Table of mean nearest-neighbour distance and maximum zone-centre phonon frequency without LO shift for crystals of two elements

Listed here are 10 crystals of two elements with their mean nearest-neighbour distance and maximum zone-centre phonon frequency without LO shift. The values come from calculations with optB86b-vdW, run in VASP.

```
crystal     structure  mean nearest-neighbour distance (Å)  max. phonon at Γ, no LO shift (cm⁻¹)
Si3Ge             R3m                                 2.37                                 487.5
SnO            P4/nmm                                 2.24                                 448.9
SiSn             Pmma                                 2.52                                 392.2
SiGe3            P3m1                                 2.45                                 382.6
AlIr        CsCl type                                 2.60                                 285.9
Mg3Bi2          P-3m1                                 2.98                                 230.5
PaIr3      Cu3Au type                                 2.88                                 171.4
PtTe2       CdI2 type                                 2.72                                 164.8
YRh         CsCl type                                 2.95                                 146.5
In2Sn    antifluorite                                 3.11                                 103.0
```

In most cases, a crystal whose mean nearest-neighbour distance is larger has a lower maximum zone-centre phonon frequency without LO shift. Mg3Bi2 runs against this tendency: its mean nearest-neighbour distance of 2.98 Å is larger than that of PtTe2 (2.72 Å), yet its maximum zone-centre phonon frequency without LO shift, 230.5 cm⁻¹, is higher than the 164.8 cm⁻¹ of PtTe2. Averaged over the 3 crystals that contain silicon, the maximum zone-centre phonon frequency without LO shift is 420.8 cm⁻¹, against 221.6 cm⁻¹ for the rest. Between In2Sn, at 103.0 cm⁻¹, and Si3Ge, at 487.5 cm⁻¹, lie all other maximum zone-centre phonon frequencies without LO shift of the table.